Table of minimum direct gap, electron affinity and ionisation energy for films that contain gallium

The following table contains calculated values: the minimum direct gap, electron affinity and ionisation energy of 9 films that contain gallium, obtained with PBE+D3(BJ) in CP2K 2026.2. The crystal structures had been relaxed with PBE before these calculations.

```
crystal             crystal structure   film  minimum direct gap (eV)  electron affinity (eV)  ionisation energy (eV)
Al4GaP5(11-20)                    R3m  3.9 Å                      2.3                     3.8                    6.07
GaN(110)                  zinc blende  9.7 Å                      1.5                     4.3                    5.71
AlGaPN(11-20)                     R3m  7.1 Å                      1.0                     4.4                    5.40
Ga3AlAs4(010)                      Cm  8.1 Å                      1.5                     3.9                    5.29
Al3Ga2Sb5(010)                     Cm  4.4 Å                      1.4                     3.8                    5.11
Ga2In3As5(010)                     Cm  4.2 Å                      1.7                     3.5                    5.04
Al3Ga2SbAs4(11-20)                R3m  6.2 Å                      0.3                     4.7                    5.02
GaIn4Sb5(11-20)                   R3m  4.6 Å                      1.3                     3.8                    4.82
GaIn2SbAs2(11-20)                P3m1  6.6 Å                      0.7                     4.4                    4.79
```

Of the crystals listed, Al3Ga2SbAs4(11-20) has the largest electron affinity, 4.7 eV, and Ga2In3As5(010) the smallest, 3.5 eV. A tendency can be seen in the table: a larger minimum direct gap mostly comes with a smaller electron affinity. An exception is GaN(110). Its minimum direct gap of 1.5 eV exceeds the 1.3 eV of GaIn4Sb5(11-20), but its electron affinity, 4.3 eV, is larger than that of GaIn4Sb5(11-20), 3.8 eV.